Density of states near the Fermi level and net spin moment per atom of films with (100) faces

Calculated density of states near the Fermi level and net spin moment per atom for 11 films with (100) faces. Method PBEsol, program VASP 6.6.1.

| crystal | crystal structure | film | DOS within 0.2 eV of the Fermi level (states/eV per atom) | net moment per atom (μB) |
|---|---|---|---|---|
| CrO2(100) | P4_2/mnm | 11.0 Å | 0.4 | 0.67 |
| MnCoB2(100) | Pmn2_1 | 6.0 Å | 0.5 | 0.52 |
| Ti3Nb3S2O10(100) | – | 10 Å, S at the surface | 0.5 | 0.07 |
| MnAlGe(100) | P4/nmm | 7.7 Å | 0.7 | 0.77 |
| Ti2V2CN(100) | C2/m | 10.2 Å | 0.7 | 0.10 |
| MnGa2Ni4W(100) | – | 8 Å, W at the surface | 0.9 | 0.38 |
| Fe2Co3NiPt(100) | – | 10 Å, Pt at the surface | 1.0 | 1.62 |
| FeCo2Ni2(100) | – | 11 Å, Co at the surface | 1.2 | 1.47 |
| Mn2Fe2Co(100) | C2/m | 11.5 Å | 1.3 | 2.01 |
| MnFeNi(100) | I4mm | 3.6 Å | 1.3 | 2.17 |
| CoNiRh2(100) | – | 8 Å, Ni at the surface | 1.6 | 0.93 |

CoNiRh2(100) has the highest density of states near the Fermi level in the table, 1.6 states/eV per atom. CrO2(100) has the lowest, 0.4 states/eV per atom. Crystals with a larger net spin moment per atom mostly have a higher density of states near the Fermi level as well.

CrO2(100) vs Ti2V2CN(100): the net spin moment per atom of CrO2(100) is larger (0.67 μB vs 0.10 μB), its density of states near the Fermi level lower (0.4 states/eV per atom vs 0.7 states/eV per atom). Contrary to the trend. 5 crystals contain nickel. Their mean density of states near the Fermi level is 1.2 states/eV per atom, against 0.7 states/eV per atom for the rest.